Computed volume per atom and density across crystals that contain germanium

We report the volume per atom and density of 8 crystals that contain germanium. The values were obtained from PET-OMat-S calculations in UPET 0.3.1. The column for mean atomic mass is derived from the formula, not from the calculations.

```
crystal             volume per atom (Å³)  mean atomic mass (u)  density (g/cm³)
GeC3 (Imm2)                          8.7                    27             5.17
Zr3SiGe2N8 (Pm)                     14.6                    40             4.53
V2SiGe (Pmmm)                       13.7                    51             6.12
Ni8Si3Ge (Pm)                       11.2                    52             7.74
AlCo2SiGe2 (P-4m2)                  14.5                    53             6.09
Si3Ge5 (Pm)                         22.4                    56             4.15
SiGeSn2 (Fmm2)                      23.3                    85             6.02
GePb4C3 (Amm2)                      22.6                   117             8.61
```

In most cases, the crystals with the larger volume per atom also have the higher mean atomic mass. The tendency does not hold for Zr3SiGe2N8 and Ni8Si3Ge. Although Zr3SiGe2N8 has a larger volume per atom, 14.6 Å³ compared with 11.2 Å³, its mean atomic mass of 40 u is lower than the 52 u of Ni8Si3Ge.

The largest volume per atom in the table belongs to SiGeSn2, at 23.3 Å³, and the smallest volume per atom to GeC3, at 8.7 Å³. Si3Ge5 and GePb4C3 match closely in volume per atom (22.4 Å³, 22.6 Å³) but not in mean atomic mass (56 u, 117 u).